# Table of films with (10-10) faces with electron affinity, ionisation energy and minimum direct gap

What follows is a table of 15 films with (10-10) faces. The electron affinity, ionisation energy and minimum direct gap in it were calculated at the HSE06@PBE level with GPAW. The crystal structures were relaxed beforehand with PBE, not with the method used for these values.

| crystal | crystal structure | film | electron affinity (eV) | ionisation energy (eV) | minimum direct gap (eV) |
|---|---|---|---|---|---|
| MgO(10-10) | wurtzite | 11.5 Å | 2.372 | 6.756 | 4.52 |
| HgTe(10-10) | P3_221 | 5.5 Å | 3.893 | 4.756 | 1.04 |
| AlN(10-10) | P6_3/mmc | 11.5 Å | 2.602 | 5.484 | 2.88 |
| InP(10-10) | wurtzite | 7.3 Å | 3.863 | 5.606 | 1.74 |
| Zn4S3O(10-10) | – | 13 Å, O at the surface | 3.705 | 6.428 | 2.72 |
| Na3Sb(10-10) | P6_3/mmc | 4.6 Å | 2.309 | 3.161 | 0.85 |
| GaP(10-10) | wurtzite | 13.5 Å | 3.560 | 5.666 | 2.28 |
| Mg6Te2SeS3(10-10) | P31m | 12.8 Å | 3.150 | 6.483 | 3.33 |
| MgZn3O4(10-10) | – | 11 Å, Mg at the surface | 3.818 | 6.642 | 2.82 |
| SiGe3(10-10) | P6_3mc | 3.5 Å, H-capped | 2.966 | 5.318 | 2.37 |
| SiGe(10-10) | R-3m | 5.7 Å, H-capped | 3.015 | 5.355 | 2.35 |
| Zn3Te2O(10-10) | – | 11 Å, O at the surface | 4.389 | 5.666 | 1.28 |
| SiO2(10-10) | P3_121 | 11.6 Å | 4.497 | 8.795 | 4.30 |
| BP(10-10) | wurtzite | 11.1 Å | 4.100 | 5.415 | 2.30 |
| MgTe(10-10) | wurtzite | 12.0 Å | 3.121 | 6.307 | 3.19 |

Of all the entries, Na3Sb(10-10) has the smallest minimum direct gap (0.85 eV), while MgO(10-10) has the largest (4.52 eV). On the whole, ionisation energy and minimum direct gap rise together here. Where the ionisation energy is higher, the minimum direct gap is usually larger as well. Compare Zn3Te2O(10-10) with SiGe3(10-10). Although Zn3Te2O(10-10) has the higher ionisation energy, 5.666 eV against 5.318 eV, its minimum direct gap of 1.28 eV is smaller than that of SiGe3(10-10), 2.37 eV.